Results for crystals of space group R-3m: elastic constant C13, density and elastic constant C11

We calculated the elastic constant C13, density and elastic constant C11 of 11 crystals of space group R-3m with MACE-MPA-0, using MACE. The results are collected in the table.

| crystal | C13 (GPa) | density (g/cm³) | C11 (GPa) |
|---|---|---|---|
| YNbC2 | 131 | 6.394 | 371.69 |
| Pd5Ge2 | 107 | 10.153 | 169.18 |
| Al2Cu3Ru3 | 104 | 8.386 | 268.45 |
| Sc5PN4 | 95 | 4.078 | 312.37 |
| HgPbS2 | 49 | 8.186 | 59.54 |
| SiSn | 47 | 4.504 | 65.98 |
| Si3Sn | 42 | 3.536 | 120.40 |
| SrCaBr4 | 28 | 3.813 | 41.10 |
| LaTlS2 | 26 | 5.655 | 74.38 |
| CsPt2S3 | 18 | 6.211 | 76.61 |
| Cs4VBiCl12 | 2 | 3.111 | 15.70 |

Crystals with a higher density mostly have a higher elastic constant C13 as well. The tendency does not hold for CsPt2S3 and Sc5PN4. With 6.211 g/cm³ against 4.078 g/cm³, CsPt2S3 has the higher density, but with 18 GPa against 95 GPa, its elastic constant C13 is lower. Likewise, Al2Cu3Ru3 does not follow the tendency when set beside YNbC2. Although Al2Cu3Ru3 has a higher density than YNbC2 (8.386 g/cm³ and 6.394 g/cm³), its elastic constant C13 is lower, at 104 GPa against 131 GPa for YNbC2. The density ranges from 3.111 g/cm³ for Cs4VBiCl12 to 10.153 g/cm³ for Pd5Ge2.